# Crystals of space group P3m1: density, minimum direct gap and lattice parameter a

I ran 6 crystals of space group P3m1 through VASP at the PBE+D4 level. The table gives their density, minimum direct gap and lattice parameter a. I didn't calculate the mean atomic mass. It's taken from the formula of each crystal.

```
crystal     density (g/cm³)  minimum direct gap (eV)   a (Å)  mean atomic mass (u)
BiTeI                  6.93                      1.1  4.3378                154.49
AlGa2Sb3               5.12                      0.3  4.3369                 88.62
ZnCdSe2                5.44                      0.7  4.1468                 83.93
CdZnS2                 4.51                      1.4  3.9533                 60.48
Ga3InSe2S2             4.73                      0.9  3.7417                 68.26
AlGa2N3                5.21                      2.3  3.1519                 34.74
```

For lattice parameter a, BiTeI is at the top with 4.3378 Å. AlGa2N3 is at the bottom with 3.1519 Å. Crystals with a larger lattice parameter a mostly have a higher mean atomic mass as well. It's a tendency, not a rule. Ga3InSe2S2 and CdZnS2 are a counterexample. With 3.9533 Å against 3.7417 Å, CdZnS2 has the larger lattice parameter a. But its mean atomic mass is lower: 60.48 u, against 68.26 u for Ga3InSe2S2. The mean lattice parameter a is 3.7435 Å for the 3 crystals that contain gallium. For all others it is 4.1460 Å.